The table below lists the mean nearest-neighbour distance and formation energy of 8 crystals that contain carbon, which I calculated with PET-OMat-S in UPET.

<table>
<tr><th>crystal</th><th>structure</th><th>mean nearest-neighbour distance (Å)</th><th>formation energy (eV/atom)</th></tr>
<tr><td>Si3Ge3SnC</td><td>Amm2</td><td>2.243</td><td>0.4125</td></tr>
<tr><td>ZnBC</td><td>P-6m2</td><td>1.954</td><td>0.2673</td></tr>
<tr><td>ErNi2B2C</td><td>I4/mmm</td><td>1.851</td><td>-0.5421</td></tr>
<tr><td>MoC2</td><td>P6_222</td><td>1.959</td><td>1.1708</td></tr>
<tr><td>Si5C7</td><td>P3m1</td><td>1.767</td><td>0.4278</td></tr>
<tr><td>Zr3Hf3C2N2</td><td>R3</td><td>2.266</td><td>-1.0985</td></tr>
<tr><td>SiSnPbC</td><td>Cm</td><td>2.300</td><td>0.4439</td></tr>
<tr><td>Co2TeC</td><td>Pmn2_1</td><td>2.061</td><td>0.2509</td></tr>
</table>

At one end of the range in formation energy stands MoC2 with 1.1708 eV/atom, at the other Zr3Hf3C2N2 with -1.0985 eV/atom. Here formation energy and mean nearest-neighbour distance do not follow each other in any obvious way.